### Computed Young's modulus and maximum zone-centre phonon frequency without LO shift of selected crystals that contain antimony

We calculated the Young's modulus and maximum zone-centre phonon frequency without LO shift of 6 crystals that contain antimony with AM05, using VASP. The results are collected in the table.

| crystal | structure | Young's modulus (GPa) | max. phonon at Γ, no LO shift (cm⁻¹) |
|---|---|---|---|
| In3Sb2P | Imm2 | 61.4 | 297 |
| Al3SbAs2 | I-4m2 | 89.5 | 364 |
| In4Sb3P | P-43m | 59.4 | 270 |
| KAg2Sb | Heusler | 27.3 | 182 |
| BSb | zinc blende | 203.7 | 600 |
| KLi2Sb | Heusler | 37.9 | 246 |

Without exception, a crystal placed above another by Young's modulus is also placed above it by maximum zone-centre phonon frequency without LO shift.